# Crystals of two elements, calculated longitudinal speed of sound, minimum direct gap and elastic constant C33

The following table contains calculated values of the longitudinal speed of sound, minimum direct gap and elastic constant C33 for 9 crystals of two elements. The calculations were carried out in VASP with PBE.

| crystal | structure | longitudinal speed of sound (km/s) | minimum direct gap (eV) | C33 (GPa) |
|---|---|---|---|---|
| SnSe2 | I-42d | 2.02 | 1.3 | 21 |
| MgCl2 | I-42d | 2.18 | 5.5 | 9 |
| CuBr | wurtzite | 3.39 | 0.5 | 70 |
| InP | R-3m | 4.49 | 0.4 | 129 |
| NaS | P-62m | 4.69 | 1.7 | 59 |
| SiGe2 | P3m1 | 5.74 | 0.6 | 156 |
| ZrO2 | I4_1/amd | 6.95 | 4.1 | 210 |
| BP | R-3m | 11.22 | 2.4 | 395 |
| BP | wurtzite | 11.34 | 2.7 | 451 |

As a rule, the crystals with the higher longitudinal speed of sound are also those with the higher elastic constant C33. This does not hold for MgCl2 and SnSe2. The longitudinal speed of sound of MgCl2 is higher (2.18 km/s against 2.02 km/s), but its elastic constant C33 is lower (9 GPa against 21 GPa). A mean longitudinal speed of sound of 9.02 km/s is found for the 3 crystals that contain phosphorus, compared with 4.16 km/s for the rest.